# Films with (100) faces: minimum direct gap, ionisation energy and electron affinity

Here we have 10 films with (100) faces. For each one, the minimum direct gap, ionisation energy and electron affinity were calculated with LAK in VASP 6.6.1. The structures were relaxed beforehand. That was done with PBE.

| crystal | crystal structure | film | minimum direct gap (eV) | ionisation energy (eV) | electron affinity (eV) |
|---|---|---|---|---|---|
| TiO2(100) | C2/m | 11.7 Å | 3.522 | 7.9 | 4.6 |
| BaSeO4(100) | Pnma | 4.6 Å | 4.736 | 7.4 | 2.7 |
| NbVO5(100) | Pmn2_1 | 9.3 Å | 2.260 | 7.2 | 5.0 |
| Cd4HgS5(100) | I-4m2 | 4.2 Å | 2.153 | 6.2 | 4.0 |
| Al2GaAs2P(100) | Imm2 | 8.0 Å | 2.035 | 5.7 | 4.0 |
| InAlN2(100) | Pna2_1 | 14.4 Å | 1.554 | 5.4 | 4.1 |
| Ga2In3As5(100) | I-4m2 | 4.3 Å | 1.451 | 5.3 | 3.8 |
| MgSiN2(100) | Pna2_1 | 13.3 Å | 2.679 | 5.0 | 2.4 |
| YTeF(100) | P4/nmm | 12.2 Å | 1.337 | 4.8 | 3.5 |
| CaPbO2(100) | Pmma | 4.9 Å | 2.458 | 3.8 | 1.4 |

Put the electron affinity next to the ionisation energy. Where the electron affinity is larger, the ionisation energy is mostly higher as well. Not every pair follows this. For InAlN2(100), the electron affinity is 4.1 eV, above the 2.7 eV of BaSeO4(100). But the ionisation energy of InAlN2(100) is 5.4 eV, which is lower than the 7.4 eV of BaSeO4(100).

Now split the table. 4 crystals contain oxygen. Their mean ionisation energy is 6.6 eV. The others average 5.4 eV. TiO2(100) has the highest ionisation energy here, 7.9 eV. CaPbO2(100) has the lowest, 3.8 eV.